The table lists the maximum atomic spin moment and lattice parameter b of 6 crystals of space group Cm that contain ruthenium, calculated with r2SCAN in VASP 6.6.1.

<table>
<tr><th>crystal</th><th>max. spin moment of an atom (μB)</th><th>b (Å)</th></tr>
<tr><td>Co2NiRhRu</td><td>2.03</td><td>3.6694</td></tr>
<tr><td>CoNi2RhRu</td><td>2.06</td><td>3.6812</td></tr>
<tr><td>Co3RhRu</td><td>2.06</td><td>3.6442</td></tr>
<tr><td>Ti2FeRuO6</td><td>3.69</td><td>5.6419</td></tr>
<tr><td>FeRuBi2O6</td><td>4.05</td><td>5.6551</td></tr>
<tr><td>FeRuSb2O6</td><td>4.05</td><td>5.6837</td></tr>
</table>

The mean maximum atomic spin moment is 3.93 μB over the 3 crystals that contain oxygen and 2.05 μB over the remainder. Where the maximum atomic spin moment is larger, the lattice parameter b is mostly larger too. Co3RhRu and Co2NiRhRu go against this: Co3RhRu has the larger maximum atomic spin moment (2.06 μB against 2.03 μB), yet its lattice parameter b is smaller (3.6442 Å against 3.6694 Å).